Crystals that contain vanadium, elastic constant C33, density and maximum zone-centre phonon frequency without LO shift

I ran PET-OMAD-S calculations in UPET on 6 crystals that contain vanadium to get their elastic constant C33, density and maximum zone-centre phonon frequency without LO shift. The table gives the results.

```
crystal,structure,C33 (GPa),density (g/cm³),"max. phonon at Γ, no LO shift (cm⁻¹)"
VInCd2As4,I-4,68.71,5.532,325.6
V6BiN2,P312,271.02,7.498,642.8
NbVSiC,R3m,334.85,6.083,680.4
VWCO,P3m1,402.31,9.550,778.0
Nb4VC5,R-3m,424.54,7.583,654.0
VW3Si7Ge,I4mm,471.17,9.021,415.7
```

Crystals with a higher elastic constant C33 mostly have a higher density as well, though not without exceptions. NbVSiC does not fit this: its elastic constant C33 is higher than that of V6BiN2 (334.85 GPa against 271.02 GPa), yet its density is lower (6.083 g/cm³ against 7.498 g/cm³).

Keep in mind that calculations of this kind do not establish that the crystals can be made. Some exist only on paper.